This section reports the work function and density of states near the Fermi level of 12 films that contain yttrium. The values were computed at the r2SCAN level using GPAW.

```
crystal       crystal structure    film  work function (eV)  DOS within 0.2 eV of the Fermi level (states/eV per atom)
YNi2B2C(100)             I4/mmm   7.0 Å               4.085                                                      0.448
YAs(001)              rock salt  23.0 Å               4.043                                                      0.055
YWO4(010)                  Cmmm  13.8 Å               3.817                                                      0.471
YAg(110)              CsCl type  12.7 Å               3.349                                                      0.722
YGaPt(10-10)              P-62m  18.9 Å               3.288                                                      0.627
YOs2(10-10)            P6_3/mmc   9.1 Å               3.124                                                      1.236
Y2Pd2Pb(100)             P4/mbm  11.6 Å               3.044                                                      0.469
YB2(11-20)               P6/mmm   8.2 Å               3.013                                                      0.346
Y2C(10-11)                 R-3m   6.1 Å               2.888                                                      1.234
YSe(001)              rock salt  14.2 Å               2.769                                                      0.395
YS(001)               rock salt  21.8 Å               2.292                                                      0.396
Y4HfN5(110)                I4/m  21.3 Å               1.862                                                      0.205
```

The work function ranges from 1.862 eV for Y4HfN5(110) to 4.085 eV for YNi2B2C(100). The density of states near the Fermi level does not follow the work function in any evident way.